# Table of substitution energy, distance to the site's neighbours and density of states near the Fermi level for point defects in crystals that contain titanium

Listed below are 11 point defects in crystals that contain titanium. Their substitution energy, distance to the site's neighbours and density of states near the Fermi level were calculated in the unnamed code with HSE06.

```
crystal   crystal structure                      defect  substitution energy (eV)  mean distance to neighbours (Å)  DOS within 0.4 eV of the Fermi level (states/eV per atom)
Ti5Ni4P4               I4/m  Pt-doped, cell of 26 atoms                     0.083                            2.621                                                        0.5
Ti5Al2C3               R-3m  Ge-doped, cell of 40 atoms                    -0.526                            2.947                                                        0.2
TiAl                 P4/mmm  Zr-doped, cell of 32 atoms                     0.093                            2.888                                                        0.6
Ti2InN             P6_3/mmc  Ga-doped, cell of 32 atoms                    -0.437                            2.974                                                        0.3
Ti10Ga6C              P-31m  Zn-doped, cell of 51 atoms                     1.178                            2.834                                                        0.6
TiSe              NiAs type  Hf-doped, cell of 36 atoms                     0.123                            2.636                                                        0.4
TiCr2           cubic Laves  Ta-doped, cell of 24 atoms                    -0.341                            2.854                                                        0.4
TiPt3            Cu3Au type  Ir-doped, cell of 32 atoms                     0.076                            2.742                                                        0.3
TiN               rock salt  Pd-doped, cell of 54 atoms                     5.844                            2.311                                                        0.3
TiAu                 P4/nmm  Pd-doped, cell of 32 atoms                    -0.414                            2.963                                                        0.4
HfTi4N4                I4/m  Bi-doped, cell of 36 atoms                     8.499                            2.426                                                        0.3
```

Substitution energy ranges from -0.526 eV for Ge-doped Ti5Al2C3 to 8.499 eV for Bi-doped HfTi4N4. On the whole, the larger the distance to the site's neighbours, the lower the substitution energy. Against the trend, Zn-doped Ti10Ga6C has a larger distance to the site's neighbours than Pt-doped Ti5Ni4P4, 2.834 Å against 2.621 Å, while its substitution energy of 1.178 eV is higher than the 0.083 eV of Pt-doped Ti5Ni4P4. A further exception: although the distance to the site's neighbours of Zr-doped TiAl (2.888 Å) is larger than that of Ir-doped TiPt3 (2.742 Å), the substitution energy of Zr-doped TiAl (0.093 eV) is higher than that of Ir-doped TiPt3 (0.076 eV). For the 3 crystals that contain nitrogen, the mean substitution energy is 4.635 eV, compared with 0.034 eV for the rest.